The values in the table were not taken from experiment but calculated with PBEsol in GPAW: they gave the minimum optical phonon frequency and formation energy of 6 crystals that contain cadmium.

| crystal | structure | min. optical phonon at Γ (cm⁻¹) | formation energy (eV/atom) |
|---|---|---|---|
| CdPbTe2 | P3m1 | 13 | -0.218 |
| CdHgS2 | P3m1 | 32 | -0.429 |
| Cd3HgSe4 | P3m1 | 23 | -0.478 |
| BaMgCdTeO6 | F-43m | -269 | -1.823 |
| CdSiN2 | R3m | 115 | -0.189 |
| Cd3Pd2 | P-3m1 | 85 | -0.288 |

The table showed a tendency for the formation energy to be higher in crystals whose minimum optical phonon frequency was higher. For CdHgS2 compared with CdPbTe2, the tendency was reversed. The minimum optical phonon frequency was 32 cm⁻¹ against 13 cm⁻¹, while the formation energy was -0.429 eV/atom against -0.218 eV/atom, so CdHgS2 had the higher minimum optical phonon frequency and still the lower formation energy. At one end of the range stood CdSiN2, with a minimum optical phonon frequency of 115 cm⁻¹, the highest minimum optical phonon frequency in the table. At the other end stood BaMgCdTeO6, with -269 cm⁻¹.

Where the table listed a negative phonon frequency, that frequency was in fact imaginary, and so the structure was not stable in the form that was computed.